Computed minimum direct gap, mean nearest-neighbour distance and density for crystals that contain zinc

We calculated the minimum direct gap, mean nearest-neighbour distance and density of 10 crystals that contain zinc. The method was PBE+D3(BJ), and the runs were done in SIESTA.

| crystal | minimum direct gap (eV) | mean nearest-neighbour distance (Å) | density (g/cm³) |
|---|---|---|---|
| Zn10TeSe8S (Cm) | 1.106 | 2.4306 | 5.3 |
| Zn2Cd2SeS3 (P3m1) | 0.889 | 2.4088 | 4.8 |
| MgZn3TeS3 (P3m1) | 0.454 | 2.3998 | 4.1 |
| CdZnS2 (R3m) | 1.500 | 2.3978 | 4.5 |
| MgZn3Se2S2 (P3m1) | 1.901 | 2.3898 | 4.1 |
| Zn5CdS6 (P3m1) | 1.872 | 2.3344 | 4.3 |
| KZnF3 (cubic perovskite) | 5.486 | 2.2200 | 3.9 |
| Zn4S3O (P3m1) | 0.950 | 2.2065 | 4.3 |
| Mg7ZnO8 (P2/m) | 3.770 | 2.1120 | 4.0 |
| Mg3Zn2O5 (Immm) | 3.037 | 2.1102 | 4.9 |

The mean nearest-neighbour distance and the minimum direct gap tend to go opposite ways. A larger mean nearest-neighbour distance usually comes with a smaller minimum direct gap. There can be exceptions. MgZn3Se2S2 and Zn4S3O break the pattern. The mean nearest-neighbour distance of MgZn3Se2S2 is larger: 2.3898 Å against 2.2065 Å. But its minimum direct gap is larger: 1.901 eV against 0.950 eV. In the table, Zn10TeSe8S has the largest mean nearest-neighbour distance. That value is 2.4306 Å. At the other end sits Mg3Zn2O5, with 2.1102 Å. A word of caution. Some of these crystals exist only on paper. Calculations of this kind cannot tell whether they can be made.